Calculations with LDA in GPAW 26.7.0 gave the maximum atomic spin moment and maximum gap near the Fermi level of 9 point defects in crystals that contain zinc, which are listed in the table. The structures used here had first been relaxed with PBE.

| crystal | crystal structure | defect | max. spin moment of an atom (μB) | max. gap near the Fermi level (eV) |
|---|---|---|---|---|
| MgZnO2 | R3m | Ni-doped, cell of 28 atoms | 1.497 | 0.6 |
| ZnF2 | rutile | 25% Ag, +1.6% biaxial strain in the (001) plane | 0.551 | 1.9 |
| Zn2Al3InO8 | Cm | Al vacancy (site 1 of 3), cell of 27 atoms | 0.314 | 1.9 |
| MgZn2CdO4 | Pm | Au-doped, cell of 32 atoms | 0.251 | 0.5 |
| ZnGa2O4 | spinel | 12.5% N | 0.218 | 1.6 |
| CaZnF4 | I4_1/a | Zn vacancy, cell of 23 atoms | 0.144 | 5.5 |
| MgZnCd2Te4 | I-4 | Mg vacancy, cell of 31 atoms | 0.001 | 0.9 |
| MgZnSe2 | P3m1 | Mg interstitial, cell of 37 atoms | 0.000 | 1.2 |
| ZnCd5Se5S | P3m1 | Cd vacancy (site 3 of 5), cell of 35 atoms | 0.000 | 0.3 |

Of the crystals in the table, 4 contain oxygen. Their mean maximum atomic spin moment was 0.570 μB, against 0.139 μB for the others. Across these crystals, the maximum atomic spin moment and the maximum gap near the Fermi level varied without any clear relation to each other.